For 9 crystals with the half-Heusler structure, the density, formation energy, lattice parameter a and maximum zone-centre phonon frequency without LO shift were calculated with PET-OMat-S using UPET, and the results are collected in the table below.

```
crystal	density (g/cm³)	formation energy (eV/atom)	a (Å)	max. phonon at Γ, no LO shift (cm⁻¹)
MnPtSb	10.2	-0.377	6.229	171.2
HfCoBi	12.5	-0.337	6.197	207.4
AlGaAu	8.5	-0.326	6.113	207.5
GaAuSi	8.6	0.072	6.096	181.4
TiGaAu	9.2	-0.411	6.092	223.7
MnGaPt	10.0	-0.327	5.970	187.7
MnNiSb	7.6	-0.214	5.915	224.8
TaNiSi	9.8	-0.334	5.657	302.6
CoPtSi	11.2	-0.536	5.512	367.2
```

There is a general tendency for the formation energy to be lower where the density is higher, although the pattern is not strict. An exception is HfCoBi compared with TiGaAu: although the density of HfCoBi is higher (12.5 g/cm³ against 9.2 g/cm³), its formation energy is higher (-0.337 eV/atom against -0.411 eV/atom).

Splitting the table, the 3 entries that contain gold average 8.8 g/cm³ in density, compared with 10.2 g/cm³ for the others. A near match in density, 8.5 g/cm³ for AlGaAu and 8.6 g/cm³ for GaAuSi, does not carry over to the formation energy, which is -0.326 eV/atom and 0.072 eV/atom respectively.